## The band gap and electron affinity of films with (110) faces

We calculate the band gap and electron affinity of 10 films with (110) faces with WC, using PySCF, and collect the values in the table below. A relaxation with PBEsol provides the crystal structures used here.

| crystal | crystal structure | film | band gap (eV) | electron affinity (eV) |
|---|---|---|---|---|
| Hg3SeS2(110) | – | 12 Å, Se at the surface | 0.35 | 4.909 |
| HgS(110) | – | 12 Å, S at the surface | 0.46 | 5.069 |
| Cu5I2Cl3(110) | – | 9 Å, I at the surface | 0.82 | 3.644 |
| Pb5TeSe4(110) | C2/m | 8.2 Å | 0.87 | 3.766 |
| CuCl(110) | – | 9 Å, Cl at the surface | 1.14 | 4.072 |
| SiGe(110) | zinc blende | 5.9 Å, H-capped | 1.46 | 2.963 |
| CsKSe(110) | half-Heusler | 11.3 Å | 1.70 | 1.442 |
| AlCuTe2(110) | I-42d | 4.2 Å | 1.71 | 3.405 |
| Rb2IBr(110) | P4/mmm | 17.7 Å | 4.03 | 1.727 |
| CsCl(110) | CsCl type | 11.5 Å | 4.57 | 0.844 |

CsCl(110) has the largest band gap in the table, 4.57 eV, and Hg3SeS2(110) has the smallest, 0.35 eV. Where the band gap is larger, the electron affinity is mostly smaller. The tendency does not hold for CuCl(110) and Cu5I2Cl3(110). With 1.14 eV against 0.82 eV, CuCl(110) has the larger band gap, yet its electron affinity is larger: 4.072 eV against 3.644 eV. Although CsKSe(110) and AlCuTe2(110) share almost the same band gap (1.70 eV and 1.71 eV), their electron affinity is clearly different, 1.442 eV and 3.405 eV.